## Transverse speed of sound, volume per atom and elastic constant C12 of crystals that contain sulfur

Below are 6 crystals that contain sulfur. Their transverse speed of sound, volume per atom and elastic constant C12 were calculated with GFN1-xTB. The program was tblite.

<table>
<tr><th>crystal</th><th>transverse speed of sound (km/s)</th><th>volume per atom (Å³)</th><th>C12 (GPa)</th></tr>
<tr><td>Ti3SeS2 (P-6m2)</td><td>2.9</td><td>16.47</td><td>41</td></tr>
<tr><td>HfTi3S8 (P-4m2)</td><td>2.5</td><td>17.83</td><td>88</td></tr>
<tr><td>Nb5S4 (I4/m)</td><td>2.2</td><td>17.46</td><td>43</td></tr>
<tr><td>ZrS2 (fluorite)</td><td>2.6</td><td>20.41</td><td>45</td></tr>
<tr><td>TiS2 (Fd-3m)</td><td>2.4</td><td>18.79</td><td>22</td></tr>
<tr><td>AgW3S3 (P6_3/m)</td><td>1.6</td><td>16.95</td><td>79</td></tr>
</table>

HfTi3S8 has the highest elastic constant C12, with 88 GPa. TiS2 has the lowest, with 22 GPa. Sort the crystals by elastic constant C12. The transverse speed of sound then follows no clear trend.